**Table: maximum atomic spin moment, change in volume per atom and distance to the site's neighbours for point defects in crystals that contain iron**

For 8 point defects in crystals that contain iron we calculated the maximum atomic spin moment, change in volume per atom and distance to the site's neighbours with r2SCAN in VASP, and the results are in the table below.

| crystal | crystal structure | defect | max. spin moment of an atom (μB) | change in volume (%) | mean distance to neighbours (Å) |
|---|---|---|---|---|---|
| TiFeO3 | R-3 | 25% Mn | 3.768 | -1.57 | 1.942 |
| Fe3Co2Ni | P4/mmm | 16.7% Cu, −3% biaxial strain in the (001) plane | 3.025 | -1.40 | 2.475 |
| LaFe4Sb12 | Im-3 | 25% Co | 0.105 | -0.71 | 2.553 |
| Fe9Co7 | Pm-3m | 11.1% Mn | 3.153 | 0.78 | 2.491 |
| AlFeCo2 | Heusler | Ir-doped, cell of 32 atoms | 2.942 | 1.61 | 2.517 |
| Fe3Ge | Fm-3m | Sb-doped, cell of 32 atoms | 2.708 | 1.86 | 2.579 |
| MnFe2Ni9 | Cmmm | 5.56% Ag | 3.723 | 2.75 | 2.581 |
| GaFe | CsCl type | Pb-doped, cell of 32 atoms | 2.557 | 5.51 | 2.761 |

The distance to the site's neighbours ranges from 1.942 Å for TiFeO3 with 25% Mn up to 2.761 Å for Pb-doped GaFe. There is a rough trend that the distance to the site's neighbours is larger where the change in volume per atom is larger. Fe9Co7 with 11.1% Mn and LaFe4Sb12 with 25% Co do not follow this. The change in volume per atom of Fe9Co7 with 11.1% Mn is larger (0.78 % versus -0.71 %), but its distance to the site's neighbours of 2.491 Å is smaller than the 2.553 Å of LaFe4Sb12 with 25% Co.